**Films that contain arsenic compared by mean nearest-neighbour distance and minimum direct gap**

The table lists mean nearest-neighbour distance and minimum direct gap for 12 films that contain arsenic. All values were calculated with PBEsol in GPAW 26.7.0.

| crystal | crystal structure | film | mean nearest-neighbour distance (Å) | minimum direct gap (eV) |
|---|---|---|---|---|
| Al2InAs3(11-20) | P3m1 | 6.2 Å | 2.477 | 0.500 |
| BaCdAsF(100) | P4/nmm | 6.6 Å | 2.593 | 0.771 |
| Cd2AsBr(11-20) | P3m1 | 8.9 Å | 2.582 | 0.820 |
| InAs(110) | – | 9 Å, As at the surface | 2.616 | 0.842 |
| AlGa4As5(100) | I-4 | 18.0 Å | 2.477 | 1.020 |
| GaAs(110) | zinc blende | 10.0 Å | 2.450 | 1.044 |
| Al2BiAs(11-20) | P3m1 | 8.5 Å | 2.516 | 1.088 |
| Al2AsP(11-20) | R3m | 13.8 Å | 2.377 | 1.177 |
| AlGa2As3(010) | Cmc2_1 | 6.9 Å | 2.418 | 1.281 |
| ZnGeAsP(11-20) | R3m | 3.9 Å | 2.287 | 1.283 |
| AlGaInAs3(010) | Imm2 | 4.1 Å | 2.445 | 1.352 |
| Al3As2P(100) | I-4m2 | 4.0 Å | 2.357 | 2.060 |

Mean nearest-neighbour distance spans from 2.287 Å for ZnGeAsP(11-20) to 2.616 Å for InAs(110). So InAs(110) has the largest mean nearest-neighbour distance and ZnGeAsP(11-20) the smallest mean nearest-neighbour distance. In most cases, the minimum direct gap is smaller when the mean nearest-neighbour distance is larger. This is a tendency, not a law. One exception is InAs(110) compared with Al2InAs3(11-20). The mean nearest-neighbour distance of InAs(110) is larger (2.616 Å against 2.477 Å). Its minimum direct gap, 0.842 eV, is still larger than the 0.500 eV of Al2InAs3(11-20).